### Computed maximum atomic spin moment and gap between filled and empty levels of point defects in crystals that contain zirconium

Each row is one of 8 point defects in crystals that contain zirconium. The columns give the maximum atomic spin moment and gap between filled and empty levels. These are calculated values, obtained with LDA in SIESTA. The structures used here come from an earlier relaxation with PBEsol.

| crystal | crystal structure | defect | max. spin moment of an atom (μB) | gap between filled and empty levels (eV) |
|---|---|---|---|---|
| Zr2NiPdSn2 | R3m | Pd-on-Zr antisite (10-fold site), cell of 24 atoms | 0.001 | 0.00 |
| BaZrO3 | cubic perovskite | 8.33% P | 0.528 | 0.00 |
| ZrHfO4 | I-4m2 | Zr vacancy, cell of 29 atoms | 0.585 | 0.05 |
| ZrHf3O8 | P-4m2 | Hf vacancy (site 2 of 2), cell of 47 atoms | 0.611 | 0.03 |
| Zr2SiGeO8 | I-4 | Ta-doped, cell of 24 atoms | 0.663 | 0.14 |
| ZrSiO4 | I4_1/a | 12.5% N | 0.709 | 0.58 |
| ZrO2 | Ccce | Nb-doped, +2% biaxial strain in the (110) plane, cell of 24 atoms | 0.723 | 0.00 |
| ZrHfSi2O8 | I-4m2 | Si vacancy (site 2 of 2), cell of 35 atoms | 0.798 | 0.00 |

Knowing the maximum atomic spin moment of a crystal here does not help predict its gap between filled and empty levels. Mean gap between filled and empty levels: 0.24 eV for the 3 crystals that contain silicon, 0.02 eV for the others. A similar maximum atomic spin moment does not mean a similar gap between filled and empty levels. ZrSiO4 with 12.5% N and Nb-doped ZrO2 have 0.709 μB and 0.723 μB, but 0.58 eV and 0.00 eV.